Computed bulk modulus, lattice parameter a and formation energy of crystals of space group P31m

The table below contains 15 crystals of space group P31m. For each of them it gives the bulk modulus, lattice parameter a and formation energy, which were calculated with PET-OMat-S+D3(BJ) using UPET 0.3.1.

<table>
<tr><th>crystal</th><th>bulk modulus (GPa)</th><th>a (Å)</th><th>formation energy (eV/atom)</th></tr>
<tr><td>B6Sb5P</td><td>112</td><td>6.22</td><td>0.268</td></tr>
<tr><td>Al3Tl3SbAs2P3</td><td>58</td><td>7.25</td><td>-0.052</td></tr>
<tr><td>Hg6TeS5</td><td>52</td><td>7.37</td><td>-0.167</td></tr>
<tr><td>B6SbP5</td><td>153</td><td>5.63</td><td>-0.266</td></tr>
<tr><td>ScIn5N6</td><td>129</td><td>6.14</td><td>-0.332</td></tr>
<tr><td>Sn3Se5S</td><td>39</td><td>6.62</td><td>-0.406</td></tr>
<tr><td>Zn6P3Br2Cl</td><td>35</td><td>6.88</td><td>-0.439</td></tr>
<tr><td>Ga2In2TeSeS2</td><td>28</td><td>6.72</td><td>-0.461</td></tr>
<tr><td>Ga6In6TeSe5S6</td><td>29</td><td>6.64</td><td>-0.519</td></tr>
<tr><td>Mg3Zn3Te5Se</td><td>43</td><td>7.53</td><td>-0.613</td></tr>
<tr><td>Cd6TeS5</td><td>54</td><td>7.32</td><td>-0.618</td></tr>
<tr><td>Al2Ga9InN12</td><td>175</td><td>5.56</td><td>-0.717</td></tr>
<tr><td>Zn6TeS5</td><td>69</td><td>6.72</td><td>-0.767</td></tr>
<tr><td>Zr2TiZn3N6</td><td>183</td><td>5.57</td><td>-1.008</td></tr>
<tr><td>MgSn2I3Br3</td><td>26</td><td>7.43</td><td>-1.084</td></tr>
</table>

Knowing the bulk modulus of a crystal in this set does not tell you much about its formation energy.